Computed change in volume per atom, distance to the site's neighbours and density of states near the Fermi level for a set of point defects in crystals that contain silicon

This table collects the change in volume per atom, distance to the site's neighbours and density of states near the Fermi level of 8 point defects in crystals that contain silicon. The values come from LDA calculations carried out in CP2K.

| crystal | crystal structure | defect | change in volume (%) | mean distance to neighbours (Å) | DOS within 0.4 eV of the Fermi level (states/eV per atom) |
|---|---|---|---|---|---|
| SiGe2Sn | R3m | 6.25% C | −3.60 | 2.17 | 0.08 |
| Si3Ge2SnC2 | Pmm2 | As-doped, +3% biaxial strain in the (001) plane, cell of 32 atoms | 0.12 | 2.47 | 0.23 |
| Si7C | P-43m | Ge-doped, cell of 32 atoms | 0.47 | 2.10 | 0.08 |
| Ti2Si3Ge | C222 | 5.56% Ga | 0.58 | 2.68 | 0.39 |
| ZrTiSi2 | Pmn2_1 | 12.5% Ge | 0.76 | 2.64 | 0.35 |
| SiSn | P3m1 | Bi-doped, cell of 24 atoms | 0.92 | 2.82 | 0.19 |
| Si3GeC2 | Imm2 | 10% B | 1.63 | 1.95 | 0.10 |
| CoNi3Si8 | Pmmm | Cu-doped, cell of 24 atoms | 1.82 | 2.36 | 0.24 |

Where the density of states near the Fermi level is higher, the distance to the site's neighbours is mostly larger too. Compare ZrTiSi2 with 12.5% Ge and Bi-doped SiSn. The density of states near the Fermi level is higher for ZrTiSi2 with 12.5% Ge (0.35 states/eV per atom) than for Bi-doped SiSn (0.19 states/eV per atom), while the distance to the site's neighbours is smaller for ZrTiSi2 with 12.5% Ge (2.64 Å) than for Bi-doped SiSn (2.82 Å).